# Crystals of space group P3m1 that contain carbon: density of states near the Fermi level, lattice parameter a and formation energy

The table below holds 9 crystals of space group P3m1 that contain carbon. Its columns give the density of states near the Fermi level, lattice parameter a and formation energy. The values come from calculations with LDA in GPAW 26.7.0.

| crystal | DOS within 0.2 eV of the Fermi level (states/eV per atom) | a (Å) | formation energy (eV/atom) |
|---|---|---|---|
| Ge5SnC2 | 0.363 | 3.7715 | 1.1096 |
| V2GeSnC2 | 0.904 | 3.2690 | 0.5016 |
| Ge2Sn3C | 0.116 | 4.0177 | 0.4989 |
| Ge6SnC | 0.165 | 3.8668 | 0.4176 |
| Si3Sn2C3 | 0.213 | 3.1410 | 0.3572 |
| Si5C | 0.132 | 3.5494 | 0.2781 |
| VWMoC | 0.957 | 2.7838 | 0.1807 |
| HfTaNbC3 | 0.272 | 3.1583 | -0.8152 |
| NbVCN | 0.490 | 2.8987 | -0.9646 |

Look at the lattice parameter a and the density of states near the Fermi level side by side. Where the lattice parameter a is larger, the density of states near the Fermi level is mostly lower. Ge5SnC2 and Si3Sn2C3 do not fit the tendency. Ge5SnC2 has a larger lattice parameter a (3.7715 Å, against 3.1410 Å for Si3Sn2C3). Its density of states near the Fermi level is higher all the same (0.363 states/eV per atom, against 0.213 states/eV per atom). Among the crystals that contain germanium, 4 in all, the mean lattice parameter a is 3.7313 Å. Among the remaining ones it is 3.1062 Å. The largest lattice parameter a in the table is that of Ge2Sn3C. The smallest is that of VWMoC.